### Ionisation energy, electron affinity and band gap across films with (11-20) faces

I ran 11 films with (11-20) faces through GPAW at the PBEsol level. The table gives their ionisation energy, electron affinity and band gap. The structures were relaxed with r2SCAN before these calculations.

| crystal | crystal structure | film | ionisation energy (eV) | electron affinity (eV) | band gap (eV) |
|---|---|---|---|---|---|
| HfSiC2(11-20) | R3m | 9.8 Å | 3.8 | 3.0 | 0.77 |
| NaTaN2(11-20) | R-3m | 6.2 Å | 3.9 | 2.5 | 1.48 |
| Ca3SeS2(11-20) | P-6m2 | 10.0 Å | 4.4 | 2.5 | 1.98 |
| Si5Sn(11-20) | P3m1 | 7.9 Å, H-capped | 4.6 | 3.4 | 1.17 |
| Ga2AsN(11-20) | P3m1 | 5.4 Å | 5.1 | 4.5 | 0.57 |
| GaInSbP(11-20) | P3m1 | 4.2 Å | 5.1 | 3.7 | 1.40 |
| AlInAsP(11-20) | P3m1 | 8.2 Å | 5.4 | 3.7 | 1.69 |
| Hg2SeS(11-20) | P3m1 | 10.6 Å | 5.5 | 4.9 | 0.57 |
| Al2SbP(11-20) | R3m | 4.1 Å | 5.6 | 3.7 | 1.85 |
| Cd2TeSe(11-20) | P3m1 | 6.7 Å | 5.6 | 3.9 | 1.73 |
| ZnHgSeS(11-20) | R3m | 8.1 Å | 5.7 | 4.5 | 1.22 |

For ionisation energy, ZnHgSeS(11-20) is at the top with 5.7 eV. HfSiC2(11-20) is at the bottom with 3.8 eV. If you sort by ionisation energy, the electron affinity mostly rises along with it. A higher ionisation energy tends to mean a larger electron affinity. It doesn't hold for every pair. Al2SbP(11-20) has an ionisation energy of 5.6 eV and Ga2AsN(11-20) one of 5.1 eV. Still, the electron affinity of Al2SbP(11-20) (3.7 eV) is smaller than that of Ga2AsN(11-20) (4.5 eV).